Each row holds one of 9 crystals that contain ruthenium, with its mean nearest-neighbour distance and longitudinal speed of sound as calculated by PET-OMAD-S in UPET.

```
crystal       structure  mean nearest-neighbour distance (Å)  longitudinal speed of sound (km/s)
TiRuMo2CN          Pmm2                               2.0539                               6.809
PdRuGe2          Pmc2_1                               2.4630                               5.223
Ti2Al2RhRu3      P4/mmm                               2.5730                               6.320
Ti3Ru4Si          Im-3m                               2.6019                               6.713
CuRu               R-3m                               2.6052                               5.543
Hf2AlRu3          P-3m1                               2.6670                               5.162
Ir3Ru        Cu3Au type                               2.6963                               5.972
Pt3Ru        Cu3Au type                               2.7408                               4.700
LuRu          CsCl type                               2.8466                               3.956
```

Crystals with a larger mean nearest-neighbour distance mostly have a lower longitudinal speed of sound. Ti3Ru4Si breaks the pattern relative to PdRuGe2. Its mean nearest-neighbour distance is larger (2.6019 Å against 2.4630 Å), while its longitudinal speed of sound is higher (6.713 km/s against 5.223 km/s). The table's largest mean nearest-neighbour distance belongs to LuRu (2.8466 Å), its smallest to TiRuMo2CN (2.0539 Å).